**Table of mean nearest-neighbour distance, density of states near the Fermi level and work function for films that contain silicon**

Mean nearest-neighbour distance, density of states near the Fermi level and work function were calculated for 9 films that contain silicon with r2SCAN+SOC in the unnamed code and are collected below.

```
crystal,crystal structure,film,mean nearest-neighbour distance (Å),DOS within 0.2 eV of the Fermi level (states/eV per atom),work function (eV)
Ti2ReMoSi2(10-10),–,"8 Å, Mo at the surface",2.481,0.84,4.46
Ti2ReWSi2(10-10),–,"8 Å, W at the surface",2.490,0.79,4.60
TiReSi(10-10),–,"8 Å, Re at the surface",2.480,0.70,4.57
Zr2WSi2(100),P4/mbm,13.3 Å,2.573,0.62,3.89
YCu2Si2(100),I4/mmm,5.9 Å,2.462,0.51,4.23
PdPtSi2(010),Pmc2_1,6.0 Å,2.366,0.47,4.99
BaSi2(10-11),P6/mmm,17.3 Å,2.704,0.34,3.07
Si6GeC(11-20),R3m,9.2 Å,2.169,0.23,5.05
TiRu2Si(110),Heusler,18.9 Å,2.552,0.22,4.34
```

Of all entries, Ti2ReMoSi2(10-10) has the highest density of states near the Fermi level and TiRu2Si(110) the lowest (0.84 states/eV per atom and 0.22 states/eV per atom). In this set, mean nearest-neighbour distance does not follow density of states near the Fermi level in any clear way. Crystals that contain rhenium: 3, mean density of states near the Fermi level 0.78 states/eV per atom. All others: mean 0.40 states/eV per atom.